# A table of shear modulus, bulk modulus and volume per atom for crystals that contain aluminium

The table lists shear modulus, bulk modulus and volume per atom for 11 crystals that contain aluminium. All values were obtained from SevenNet-l3i5 calculations in SevenNet.

\begin{tabular}{lrrrr}
\hline
crystal & structure & shear modulus (GPa) & bulk modulus (GPa) & volume per atom (Å³) \\
\hline
Mg5ZnAl2 & Amm2 & 8.7 & 44.96 & 19.87 \\
Al10Ga2C3 & C2 & 16.5 & 52.77 & 19.46 \\
Ta2Al8NiCu & P4/mmm & 47.0 & 119.42 & 18.39 \\
Hf5Al2C3 & R-3m & 73.5 & 141.41 & 16.01 \\
Al3Cu3Rh2 & P-6m2 & 28.1 & 137.11 & 14.80 \\
Sc3AlN4 & Pm & 58.1 & 144.40 & 12.76 \\
MnAl2FeF10 & C2/m & 41.0 & 92.59 & 12.49 \\
Li4AlGa2InO8 & C2 & 35.2 & 77.23 & 12.05 \\
Zn3Al2GaIn3O12 & Cm & 57.9 & 159.17 & 11.81 \\
AlMoN2 & P3m1 & 58.2 & 220.18 & 11.54 \\
ScZn2Al2InO8 & Pm & 61.8 & 165.93 & 11.38 \\
\hline
\end{tabular}

In general, shear modulus and bulk modulus rise together in this set. This does not hold for Hf5Al2C3 and Zn3Al2GaIn3O12: Hf5Al2C3 has the higher shear modulus (73.5 GPa against 57.9 GPa), but its bulk modulus is lower (141.41 GPa against 159.17 GPa).